Here we look at 14 crystals that contain manganese. Their net spin moments per atom, given in the table, come from calculations with LAK carried out in VASP. We start from structures that had already been relaxed with r2SCAN. Note that the column for the mean atomic mass comes from the formula alone and not from the calculations.

```
crystal            net moment per atom (μB)  mean atomic mass (u)
MnFeNi3Pd3 (P4mm)                     1.286                 75.77
Mn3Ge (P6_3/mmc)                      2.683                 59.36
MnFe2Co (P4mm)                        2.660                 56.39
Mn2Fe4CoNi (P4mm)                     2.607                 56.36
MnFe2Ni (P4mm)                        2.509                 56.33
Ba2MnCoO6 (P-3m1)                     0.400                 48.45
Sr2MnO4 (I4/mmm)                      0.000                 42.02
Mn5SiB2 (I4/mcm)                      1.261                 40.55
Sr3Mn2O8 (R-3m)                       0.308                 38.52
MnFeO3 (R3c)                          1.731                 31.76
VMnO3 (R3c)                           1.200                 30.78
TiMnO3 (R3c)                          0.000                 30.16
MnSiN2 (Pna2_1)                       0.000                 27.76
NaVMnF6 (P4_2nm)                      0.778                 26.98
```

The 5 crystals that contain iron have a mean net spin moment per atom of 2.159 μB, while the others average 0.737 μB. If we order the crystals by mean atomic mass, the net spin moment per atom mostly increases along the list, so a higher mean atomic mass tends to come with a larger net spin moment per atom. Ba2MnCoO6 and MnFeO3 go against this tendency. Ba2MnCoO6 has the higher mean atomic mass (48.45 u against 31.76 u), yet its net spin moment per atom is smaller: 0.400 μB against 1.731 μB. We find another departure from the pattern in Sr2MnO4 and VMnO3. With 42.02 u, the mean atomic mass of Sr2MnO4 is higher than the 30.78 u of VMnO3, and yet the net spin moment per atom of Sr2MnO4, 0.000 μB, is smaller than that of VMnO3, 1.200 μB.